**Calculated band gap, ionisation energy and electron affinity of single layers**

For this exercise we took 7 single layers and calculated their band gap, ionisation energy and electron affinity with PBE, using CP2K 2026.2. The results are in the table. Before these calculations, the crystal structures had been relaxed with PBEsol.

```
crystal      band gap (eV)  ionisation energy (eV)  electron affinity (eV)
Al7GaTe4Se4           1.53                   5.148                    3.62
ZrS2                  1.10                   6.594                    5.50
YClO                  5.14                   7.463                    2.32
NiHgCl4               1.54                   6.906                    5.36
NiI2O8                1.19                   7.872                    6.68
BiClO                 2.75                   7.497                    4.75
NbSeSCl2              1.46                   5.210                    3.75
```

Looking down the electron affinity column, we found the largest value for NiI2O8 (6.68 eV) and the smallest for YClO (2.32 eV). The electron affinity and the band gap tended to move in opposite directions. Crystals whose electron affinity was larger mostly had a band gap that was smaller. The trend did not hold for every pair. NiHgCl4 had the larger electron affinity (5.36 eV against 3.75 eV), yet its band gap (1.54 eV) was larger than that of NbSeSCl2 (1.46 eV). The mean electron affinity was 4.04 eV for the 4 crystals that contain chlorine and 5.27 eV for all the others.